Calculated values of work function and density of states near the Fermi level for films with (010) faces

Calculations with r2SCAN in the unnamed plane-wave code gave the work function and density of states near the Fermi level of 13 films with (010) faces, which are listed in the table. The calculations used structures relaxed beforehand with PBEsol.

\begin{tabular}{lrrrr}
\hline
crystal & crystal structure & film & work function (eV) & DOS within 0.2 eV of the Fermi level (states/eV per atom) \\
\hline
TiMo3N2(010) & Imm2 & 6.3 Å & 3.80 & 0.560 \\
TaNbC2(010) & C2/m & 4.7 Å & 4.01 & 0.550 \\
Al3Cu2(010) & C2/m & 8.7 Å & 4.21 & 0.328 \\
GaIn3Te4(010) & P-1 & 20.9 Å & 4.22 & 0.325 \\
TaNbAl6(010) & C2/m & 5.7 Å & 4.43 & 0.557 \\
RhIr3(010) & C2/m & 4.1 Å & 4.70 & 1.612 \\
Co2SbAs(010) & Cm & 5.5 Å & 4.76 & 1.016 \\
NiPtSiGe(010) & P2\_1/m & 7.1 Å & 4.83 & 0.484 \\
NiPdSi(010) & Amm2 & 16.9 Å & 4.90 & 0.297 \\
Fe5CoNi2(010) & Cmm2 & 9.6 Å & 4.90 & 0.696 \\
Co4SiGe3(010) & Cm & 9.1 Å & 4.92 & 0.688 \\
Pt2TeSe2S(010) & Cm & 7.6 Å & 5.12 & 0.531 \\
RuWO4(010) & Cmmm & 6.8 Å & 5.45 & 0.429 \\
\hline
\end{tabular}

RuWO4(010) had the largest work function, at 5.45 eV, and TiMo3N2(010) the smallest, at 3.80 eV. In this set, the work function did not follow the density of states near the Fermi level in any clear way.